Crystals with the zinc-blende structure and their maximum zone-centre phonon frequency without LO shift, density and lattice parameter a

Below you'll find maximum zone-centre phonon frequency without LO shift, density and lattice parameter a for 9 crystals with the zinc-blende structure. These are calculated values. I used VASP 6.6.1 with rSCAN. The mean atomic mass isn't a calculated result. It follows from the formula.

```
crystal	mean atomic mass (u)	max. phonon at Γ, no LO shift (cm⁻¹)	density (g/cm³)	a (Å)
CdTe	120.0	136.6	5.63	6.566
InSb	118.3	172.7	5.56	6.561
ZnTe	96.5	175.2	5.59	6.116
InAs	94.9	206.3	5.52	6.110
InP	72.9	299.0	4.72	5.899
SnC	65.4	566.0	6.76	5.046
InN	64.4	466.5	6.86	4.997
ZrC	51.6	527.6	5.22	5.084
TiC	29.9	569.0	3.80	4.714
```

There is a rough inverse trend. A higher mean atomic mass mostly comes with a lower maximum zone-centre phonon frequency without LO shift. The trend breaks for SnC and InN. Their mean atomic masses are 65.4 u and 64.4 u, their maximum zone-centre phonon frequencies without LO shift 566.0 cm⁻¹ and 466.5 cm⁻¹. So SnC has the higher mean atomic mass but a higher maximum zone-centre phonon frequency without LO shift. Of all these crystals, TiC has the highest maximum zone-centre phonon frequency without LO shift and CdTe the lowest. The values are 569.0 cm⁻¹ and 136.6 cm⁻¹.